Crystals of two elements: volume per atom, density and density of states near the Fermi level

We calculated the volume per atom, density and density of states near the Fermi level of 10 crystals of two elements with RPBE, using Quantum ESPRESSO 7.5, and collect the values below. Unlike the other columns, the mean atomic mass comes from the formula and not from the calculations.

<table>
<tr><th>crystal</th><th>volume per atom (Å³)</th><th>mean atomic mass (u)</th><th>density (g/cm³)</th><th>DOS within 0.2 eV of the Fermi level (states/eV per atom)</th></tr>
<tr><td>FeB4 (Pnnm)</td><td>7.249</td><td>19.8</td><td>4.540</td><td>0.3</td></tr>
<tr><td>NiB (NiAs type)</td><td>8.752</td><td>34.8</td><td>6.594</td><td>0.6</td></tr>
<tr><td>ZnBe5 (P6/mmm)</td><td>9.672</td><td>18.4</td><td>3.160</td><td>0.2</td></tr>
<tr><td>MoN (WC type)</td><td>10.272</td><td>55.0</td><td>8.888</td><td>0.6</td></tr>
<tr><td>NbC (rock salt)</td><td>11.368</td><td>52.5</td><td>7.662</td><td>0.4</td></tr>
<tr><td>WSi2 (I4/mmm)</td><td>13.757</td><td>80.0</td><td>9.656</td><td>0.1</td></tr>
<tr><td>HfNi2 (cubic Laves)</td><td>14.261</td><td>98.6</td><td>11.483</td><td>0.6</td></tr>
<tr><td>MgRh (CsCl type)</td><td>15.703</td><td>63.6</td><td>6.726</td><td>0.6</td></tr>
<tr><td>CaPt2 (cubic Laves)</td><td>19.531</td><td>143.4</td><td>12.193</td><td>0.7</td></tr>
<tr><td>BaAl4 (I4/mmm)</td><td>24.004</td><td>49.1</td><td>3.393</td><td>0.3</td></tr>
</table>

The table shows a tendency for the volume per atom to rise along with the mean atomic mass. An exception appears between WSi2 (mean atomic mass 80.0 u, volume per atom 13.757 Å³) and BaAl4 (mean atomic mass 49.1 u, volume per atom 24.004 Å³). The mean atomic mass is higher for WSi2, but its volume per atom is smaller. No crystal in the table exceeds the volume per atom of BaAl4, and none falls below that of FeB4.